# Substitution energy and distance to the site's neighbours of point defects in crystals that contain sulfur

For 9 point defects in crystals that contain sulfur, SevenNet-l3i5 calculations in SevenNet yield the substitution energy and distance to the site's neighbours shown in the table.

| crystal | crystal structure | defect | substitution energy (eV) | mean distance to neighbours (Å) |
|---|---|---|---|---|
| Hf3TeS5 | – | Bi-doped, sheet, cell of 36 atoms | 1.81 | 3.1097 |
| HfTaNb2S8 | – | Te-doped, sheet, cell of 36 atoms | 0.83 | 2.8005 |
| LiAlS2 | P3m1 | Sn-doped, cell of 36 atoms | 1.71 | 2.7281 |
| Al6Te2Se3S | – | Sb-doped, sheet, cell of 36 atoms | 1.71 | 2.6488 |
| CuInS2 | I-42d | Se-doped, cell of 32 atoms | 0.12 | 2.5462 |
| Cd5Te4S | R3m | P-doped, cell of 30 atoms | 0.91 | 2.5325 |
| Zn3CdTeS3 | P3m1 | Se-doped, cell of 32 atoms | -0.72 | 2.4973 |
| ZnS | wurtzite | Hf-doped, cell of 36 atoms | -0.36 | 2.4307 |
| HgSO4 | – | Al-doped, sheet, cell of 24 atoms | -5.97 | 1.7726 |

At 1.81 eV, the substitution energy of Bi-doped Hf3TeS5 is the highest in the set. Al-doped HgSO4 has the lowest, -5.97 eV. In general, where the substitution energy is higher, the distance to the site's neighbours is larger too. One exception is Sb-doped Al6Te2Se3S compared with Te-doped HfTaNb2S8. Its substitution energy is higher (1.71 eV against 0.83 eV), while its distance to the site's neighbours is smaller (2.6488 Å against 2.8005 Å).